# Computed band gap and net spin moment per atom for crystals that contain chlorine

We calculate the band gap and net spin moment per atom of 8 crystals that contain chlorine with vdW-DF-C09, using SIESTA 5.4.2, and collect the values in the table below.

| crystal | structure | band gap (eV) | net moment per atom (μB) |
|---|---|---|---|
| CrCl3 | R-3 | 1.57 | 0.8 |
| MnCl2 | R-3m | 1.39 | 1.7 |
| NiCl2 | R-3m | 0.75 | 0.7 |
| CrClO | Pmmn | 0.50 | 1.0 |
| BaMnAsCl | Cm | 0.48 | 0.0 |
| TiCl3 | P-31m | 0.00 | 0.2 |
| Cs2MnTlCl6 | Fm-3m | 0.00 | 0.4 |
| VBrClO | Imm2 | 0.00 | 0.2 |

In general, the band gap rises with the net spin moment per atom, although not in every case. The tendency does not hold between Cs2MnTlCl6 and BaMnAsCl: the net spin moment per atom is 0.4 μB for Cs2MnTlCl6 and 0.0 μB for BaMnAsCl, but the band gap is 0.00 eV for Cs2MnTlCl6 and 0.48 eV for BaMnAsCl, so Cs2MnTlCl6 has the smaller band gap. The largest net spin moment per atom belongs to MnCl2 (1.7 μB), the smallest to BaMnAsCl (0.0 μB).